We calculated the gap between filled and empty levels, maximum shift of a host atom and outward shift of the neighbours of 12 sulfur vacancies with PBEsol in GPAW 26.7.0. The results are collected in the table.

\begin{tabular}{lrrrrr}
\hline
crystal & crystal structure & defect & gap between filled and empty levels (eV) & max. shift of a host atom (Å) & mean outward shift of neighbours (Å) \\
\hline
AgGaS2 & I-42d & S vacancy, cell of 31 atoms & 1.0 & 1.1 & -0.6 \\
CdHgTeS & R3m & S vacancy, cell of 27 atoms & 0.5 & 1.0 & 0.1 \\
Zn5CdS6 & P3m1 & S vacancy (site 6 of 6), cell of 35 atoms & 1.6 & 0.6 & -0.3 \\
Ga4Se3S & – & S vacancy, sheet, cell of 31 atoms & 1.1 & 0.5 & -0.3 \\
HfTeS & – & S vacancy, sheet, cell of 35 atoms & 0.0 & 0.4 & 0.4 \\
ZrS2 & – & S vacancy, sheet, cell of 35 atoms & 0.0 & 0.4 & 0.4 \\
CsGaS2 & C2/c & S vacancy, cell of 31 atoms & 2.3 & 0.3 & -0.2 \\
Ga6Te3SeS2 & – & S vacancy, sheet, cell of 35 atoms & 0.5 & 0.2 & -0.2 \\
Pb2TeS & P4/mmm & S vacancy, cell of 31 atoms & 0.0 & 0.2 & 0.2 \\
BiSbTe2S & – & S vacancy (next to 2 Bi and 4 Sb), sheet, cell of 19 atoms & 0.3 & 0.2 & -0.1 \\
B2CS & R3m & S vacancy, cell of 27 atoms & 1.6 & 0.2 & -0.1 \\
Li2S & antifluorite & S vacancy, cell of 47 atoms & 1.2 & 0.0 & 0.0 \\
\hline
\end{tabular}

Of the crystals in the table, 5 contain tellurium. Their mean gap between filled and empty levels is 0.3 eV, while the others average 1.3 eV. As a tendency, the outward shift of the neighbours is smaller for the crystals with a larger gap between filled and empty levels. The S vacancy in CsGaS2 does not follow this tendency: its gap between filled and empty levels is larger than that of the S vacancy in AgGaS2 (2.3 eV compared with 1.0 eV), yet its outward shift of the neighbours is larger (−0.2 Å compared with −0.6 Å).